For 9 aluminium-doped crystals that contain germanium we computed the maximum gap near the Fermi level and substitution energy with PBEsol in GPAW, and the results are collected in the table.

| crystal | crystal structure | defect | max. gap near the Fermi level (eV) | substitution energy (eV) |
|---|---|---|---|---|
| Si3Ge2SnN8 | Pm | Al-doped, cell of 28 atoms | 2.6 | -1.059 |
| Ge3N4 | P6_3/m | Al-doped, cell of 28 atoms | 2.0 | -1.042 |
| CsGeBr3 | R3m | Al-doped, cell of 35 atoms | 1.4 | -0.393 |
| MgGeP2 | I-42d | Al-doped, cell of 32 atoms | 1.3 | 0.082 |
| Zn4GeSnO8 | F-43m | Al-doped, cell of 28 atoms | 0.7 | -2.998 |
| Si3Ge | C2/m | Al-doped, cell of 32 atoms | 0.3 | 0.819 |
| SiGe3 | Cm | Al-doped, cell of 36 atoms | 0.3 | 0.453 |
| SiGe | wurtzite | Al-doped, cell of 36 atoms | 0.3 | 0.390 |
| Si9Ge7 | Pm | Al-doped, cell of 32 atoms | 0.2 | 0.652 |

A smaller maximum gap near the Fermi level is usually found in the crystals with a higher substitution energy, although not in every case. Compare Al-doped Ge3N4 with Al-doped Zn4GeSnO8. Although Al-doped Ge3N4 has a higher substitution energy (-1.042 eV versus -2.998 eV), its maximum gap near the Fermi level is larger (2.0 eV versus 0.7 eV). Sorted from the highest substitution energy to the lowest substitution energy, the list starts with Al-doped Si3Ge at 0.819 eV and ends with Al-doped Zn4GeSnO8 at -2.998 eV. Of the crystals in the table, 5 contain silicon. Their mean substitution energy is 0.251 eV, while the others have a mean of -1.088 eV.